# Calculated electron affinity, minimum direct gap and ionisation energy of films that contain indium

The following table collects calculated values of the electron affinity, minimum direct gap and ionisation energy for 8 films that contain indium. Each value was obtained with TPSS, as implemented in VASP. The structures were not relaxed at the level used here. They were relaxed beforehand with r2SCAN.

```
crystal        crystal structure    film  electron affinity (eV)  minimum direct gap (eV)  ionisation energy (eV)
Sc5InN6(100)                C2/m   9.6 Å                     2.7                    0.816                    3.35
LiInO2(110)             I4_1/amd   4.6 Å                     3.7                    1.487                    4.93
In3SbAsP(010)               Imm2   8.9 Å                     4.0                    0.723                    4.68
Al2InSb3(010)               Imm2  20.0 Å                     4.1                    1.194                    4.72
In2AsP(001)                P2_13  11.1 Å                     4.3                    0.621                    4.91
InSb(110)            zinc blende   7.0 Å                     4.3                    0.918                    4.60
In2O3(0001)                 R-3c   9.7 Å                     4.7                    1.528                    6.26
InN(10-10)              wurtzite  12.3 Å                     4.8                    0.212                    4.99
```

The minimum direct gap ranges from 0.212 eV for InN(10-10) to 1.528 eV for In2O3(0001). There is no discernible relation between the electron affinity and the minimum direct gap in these data.